# Densities of states near the Fermi level across crystals of space group P-6m2

I ran 10 crystals of space group P-6m2 through GPAW at the LDA level. The table gives their densities of states near the Fermi level. Before these runs, the structures were relaxed with a different method, rev-vdW-DF2. The mean atomic mass follows from the formula alone. The calculations don't give it.

| crystal | mean atomic mass (u) | DOS within 0.2 eV of the Fermi level (states/eV per atom) |
|---|---|---|
| NbWSe4 | 98.77 | 0.5 |
| WSbI | 144.17 | 0.9 |
| NbMoSe4 | 84.12 | 0.5 |
| In2SbF | 92.60 | 0.4 |
| VWP2Cl2 | 61.27 | 0.7 |
| TaMoS4 | 67.52 | 0.4 |
| TaWSe4 | 113.45 | 0.4 |
| Al2SbF | 48.68 | 0.4 |
| WSnSe4 | 103.07 | 0.3 |
| Ga2SbF | 70.05 | 0.2 |

For density of states near the Fermi level, WSbI is at the top with 0.9 states/eV per atom. Ga2SbF is at the bottom with 0.2 states/eV per atom. In this set, mean atomic mass and density of states near the Fermi level look unrelated.